# Table of minimum optical phonon frequency and refractive index for crystals that contain platinum

Calculations with r2SCAN in the unnamed plane-wave code provide the minimum optical phonon frequency and refractive index of 6 crystals that contain platinum, which are given in the table below.

```
crystal                min. optical phonon at Γ (cm⁻¹)  long-wavelength refractive index
Cs2PtBr6 (Fm-3m)                                 42.57                              1.89
Li2PtH6 (Fm-3m)                                  45.19                              1.96
Cs2PtCl6 (Fm-3m)                                 51.75                              1.73
HfPtSn (half-Heusler)                           153.20                              3.84
ZrPtSn (half-Heusler)                           165.31                              3.95
HfPtSi (half-Heusler)                           183.50                              3.75
```

The minimum optical phonon frequency ranges from 42.57 cm⁻¹ for Cs2PtBr6 to 183.50 cm⁻¹ for HfPtSi. On the whole, the crystals with the higher minimum optical phonon frequency are also those with the higher refractive index. Compare Cs2PtCl6 with Cs2PtBr6. The minimum optical phonon frequency is higher for Cs2PtCl6 (51.75 cm⁻¹, against 42.57 cm⁻¹), while the refractive index of Cs2PtCl6 is lower (1.73, against 1.89).